## Table of distance to the site's neighbours, change in volume per atom and density of states near the Fermi level for point defects in crystals that contain tantalum

For 9 point defects in crystals that contain tantalum the distance to the site's neighbours, change in volume per atom and density of states near the Fermi level were computed with PBEsol, using the unnamed code, and the results are listed below.

| crystal | crystal structure | defect | mean distance to neighbours (Å) | change in volume (%) | DOS within 0.4 eV of the Fermi level (states/eV per atom) |
|---|---|---|---|---|---|
| TiTa3C4 | Pm-3m | P-doped, cell of 32 atoms | 2.3800 | 3.18 | 0.31 |
| ZrTa3C4 | Pm-3m | Si-doped, cell of 32 atoms | 2.4129 | 3.05 | 0.32 |
| Ti2Ta2VC5 | R-3m | 16.7% Pb | 2.3233 | 2.64 | 0.34 |
| Ta2Mo2CN | I-4m2 | Sb-doped, cell of 30 atoms | 2.3739 | 1.75 | 0.49 |
| TaSiC2 | R3m | Sb-doped, cell of 64 atoms | 2.1620 | 1.23 | 0.33 |
| Ta2Ni | I4/mcm | 25% Co | 2.5594 | −0.24 | 0.90 |
| TaVC2 | R-3m | Ti-doped, cell of 28 atoms | 2.1580 | −0.82 | 0.41 |
| TaSi4C5 | Imm2 | 12.5% P | 1.8075 | −0.99 | 0.23 |
| TaSi2SnC2 | Imm2 | 25% N | 1.8919 | −1.73 | 0.21 |

On the whole, the distance to the site's neighbours rises along with the change in volume per atom: where the change in volume per atom is larger, the distance to the site's neighbours is usually larger too. An example that does not fit is Ti2Ta2VC5 with 16.7% Pb against Ta2Ni with 25% Co: 2.64 % against −0.24 % in change in volume per atom, but 2.3233 Å against 2.5594 Å in distance to the site's neighbours, so the distance to the site's neighbours of Ti2Ta2VC5 with 16.7% Pb is smaller. Averaged over the 3 entries that contain silicon, the change in volume per atom is −0.50 %, compared with 1.59 % for the remaining ones. Of all the entries, P-doped TiTa3C4 comes out with the largest change in volume per atom (3.18 %) and TaSi2SnC2 with 25% N with the smallest (−1.73 %).